**Change in volume per atom, distance to the site's neighbours and gap between filled and empty levels of point defects in crystals that contain germanium from calculation**

Calculations with HSE06 in the unnamed plane-wave code supply the change in volume per atom, distance to the site's neighbours and gap between filled and empty levels of the 6 point defects in crystals that contain germanium gathered in the following table.

```
crystal  crystal structure                      defect  change in volume (%)  mean distance to neighbours (Å)  gap between filled and empty levels (eV)
MgGeP2               I-42d                    12.5% Pb                 2.211                           2.5700                                       2.0
Ge                 diamond                    1.85% Li                 0.302                           2.4658                                       0.0
GeS2                  Fdd2  Se-doped, cell of 36 atoms                 0.455                           2.3532                                       3.4
ZnGeN2              Pna2_1  Si-doped, cell of 32 atoms                 4.597                           2.2660                                       1.3
ZnGeO3                 R3c  Cd-doped, cell of 40 atoms                 1.253                           2.1074                                       3.6
GeN2                  Pa-3                     6.25% F                 1.919                           2.0161                                       3.6
```

Where the gap between filled and empty levels is larger, the distance to the site's neighbours is usually smaller. One exception is MgGeP2 with 12.5% Pb: its gap between filled and empty levels is larger than that of Ge with 1.85% Li (2.0 eV against 0.0 eV), yet its distance to the site's neighbours, 2.5700 Å, is larger than that of Ge with 1.85% Li, 2.4658 Å.